**Calculated minimum optical phonon frequency, volume per atom and elastic constant C12 of crystals of space group R3m that contain lead**

For 9 crystals of space group R3m that contain lead, I computed the minimum optical phonon frequency, volume per atom and elastic constant C12 with UPET 0.3.1 at the PET-OMAD-S level, and the results are collected in the following table.

| crystal | min. optical phonon at Γ (cm⁻¹) | volume per atom (Å³) | C12 (GPa) |
|---|---|---|---|
| SiSn3Pb6 | 14.7 | 36.9 | 25.7 |
| Ge2SnPb | 16.3 | 30.1 | 33.4 |
| Cd2SnPb2Se5 | 32.0 | 25.4 | 36.0 |
| Si5Pb3 | 28.5 | 26.8 | 37.0 |
| Cd2SnPb2S5 | 39.0 | 22.8 | 43.1 |
| GeSnPb3C3 | 16.9 | 20.4 | 47.7 |
| Si6SnPb | 56.3 | 23.6 | 49.2 |
| Si3Pb2C5 | 43.1 | 13.2 | 90.7 |
| Si7PbC8 | 54.7 | 11.2 | 106.4 |

Where one crystal has a higher elastic constant C12 than another, its volume per atom is in most cases smaller. The tendency does not hold for Si5Pb3 and Cd2SnPb2Se5. The elastic constant C12 is 37.0 GPa for Si5Pb3 and 36.0 GPa for Cd2SnPb2Se5, so it is higher for Si5Pb3, whereas the volume per atom of Si5Pb3 (26.8 Å³) is larger than that of Cd2SnPb2Se5 (25.4 Å³). Si7PbC8 has the highest elastic constant C12 in the table, at 106.4 GPa, while SiSn3Pb6 has the lowest, at 25.7 GPa. Crystals that contain carbon, of which there are 3, average 81.6 GPa in elastic constant C12, while the others average 37.4 GPa. These calculations say nothing about whether every crystal listed can be made, and some exist only on paper.